## Maximum atomic spin moments of crystals of four elements

This file holds maximum atomic spin moments for 16 crystals of four elements. The values come from LDA calculations run in FLEUR. Before these calculations, all structures had been relaxed with PBEsol. Unlike the other values, the mean atomic mass does not come from the calculations. It is fixed by the formula.

| crystal | max. spin moment of an atom (μB) | mean atomic mass (u) |
|---|---|---|
| TaCoNiIr (Pmmm) | 0.0 | 123 |
| MnCrCoRh (P4/nmm) | 3.1 | 67 |
| LaMnPS (P4/nmm) | 1.4 | 64 |
| Ti3Mn3InAs (Amm2) | 1.9 | 62 |
| Fe3Co2Ni6Pd (Pm) | 2.6 | 62 |
| Fe2SnPbO6 (Fm-3m) | 2.4 | 53 |
| ZrCoNiSi2 (I-4m2) | 0.0 | 53 |
| Sr2RuSnO6 (P4/mbm) | 0.5 | 49 |
| ZrVCo4Si4 (C2/m) | 0.0 | 49 |
| ZrTiMo2N4 (P3m1) | 0.0 | 48 |
| GaCuSn2O6 (Pmm2) | 0.0 | 47 |
| Al3CoNi4Si2 (Amm2) | 0.0 | 43 |
| HfNbV2O8 (Pmmm) | 1.2 | 42 |
| TiNbCrN3 (P-3m1) | 1.8 | 39 |
| Sr2MnFeO6 (P4/mmm) | 2.5 | 38 |
| MnCr4FeB4 (P4/m) | 1.3 | 36 |

The maximum atomic spin moment does not follow the mean atomic mass in any clear way in these data.